## Crystals that contain scandium: minimum direct gaps

For 7 crystals that contain scandium, we calculated the minimum direct gaps with rSCAN as implemented in VASP 6.6.1. Before these calculations, the structures were relaxed with PBE, which is a different method. The mean atomic mass in the table is not a result of the calculations. It follows directly from the chemical formula.

| crystal | mean atomic mass (u) | minimum direct gap (eV) |
|---|---|---|
| ScAlBi2 (R3m) | 122 | 0.742 |
| ScAlSb2 (R3m) | 79 | 1.504 |
| ScAlAs2 (R3m) | 55 | 2.018 |
| YSc2Al2InN6 (C2) | 36 | 2.431 |
| NaScHf2O6 (I-42m) | 52 | 3.560 |
| ScAl3O6 (Pm) | 22 | 3.740 |
| ScInSi2O7 (C2) | 30 | 4.039 |

Of all crystals listed, ScInSi2O7 has the largest minimum direct gap (4.039 eV), while ScAlBi2 has the smallest minimum direct gap (0.742 eV). In most cases, the crystals with the higher mean atomic mass have the smaller minimum direct gap. NaScHf2O6 and YSc2Al2InN6 run against this tendency. NaScHf2O6 has the higher mean atomic mass of the two (52 u against 36 u), yet its minimum direct gap is larger (3.560 eV against 2.431 eV). The minimum direct gap decreases steadily along the series ScAlAs2 2.018 eV, ScAlSb2 1.504 eV, ScAlBi2 0.742 eV, in which a single element moves down its group.